Below are 7 crystals of space group P3m1 that contain silicon. For each one, the table gives mean nearest-neighbour distance, bulk modulus and Poisson's ratio. The values come from SevenNet-0 calculations in SevenNet.

```
crystal,mean nearest-neighbour distance (Å),bulk modulus (GPa),Poisson's ratio
Si7GeC8,1.90,202.3,0.2528
Si7PbC8,1.92,177.0,0.2577
Si7SnC8,1.91,192.4,0.2613
HfSi2C3,1.94,195.9,0.3669
TiCoNiSi6,2.33,156.3,0.3852
Zr3Ni2RuSi3,2.50,136.8,0.4166
NiPdSi,2.35,134.2,0.4332
```

The highest Poisson's ratio in the table belongs to NiPdSi. The lowest belongs to Si7GeC8. As a rule, a larger mean nearest-neighbour distance comes with a higher Poisson's ratio. The rule is not strict. Si7PbC8 and Si7SnC8 are one exception. The mean nearest-neighbour distance of Si7PbC8 is larger (1.92 Å against 1.91 Å). But its Poisson's ratio is lower (0.2577 against 0.2613). Si7PbC8 and HfSi2C3 have nearly the same mean nearest-neighbour distance: 1.92 Å and 1.94 Å. Their Poisson's ratio differs clearly: 0.2577 against 0.3669.